The table below lists the work function and density of states near the Fermi level of 6 films that contain tin, as calculated with PW91 in PySCF 2.15.1. The crystal structures had been relaxed with PBEsol before these calculations were performed.

| crystal | crystal structure | film | work function (eV) | DOS within 0.2 eV of the Fermi level (states/eV per atom) |
|---|---|---|---|---|
| Mo3Sn(0001) | P6_3/mmc | 4.7 Å | 4.89 | 0.8 |
| SnPb3(0001) | P6_3/mmc | 14.1 Å | 3.74 | 0.7 |
| Pt2Sn3(0001) | P6_3/mmc | 13.0 Å | 3.85 | 0.4 |
| CuAuSn(001) | – | 13 Å, Sn at the surface | 4.53 | 0.4 |
| SnP(100) | I4mm | 11.5 Å | 4.76 | 0.3 |
| SnC(001) | Pnnm | 7.1 Å | 4.53 | 0.3 |

No consistent relation between the work function and the density of states near the Fermi level can be seen in these data.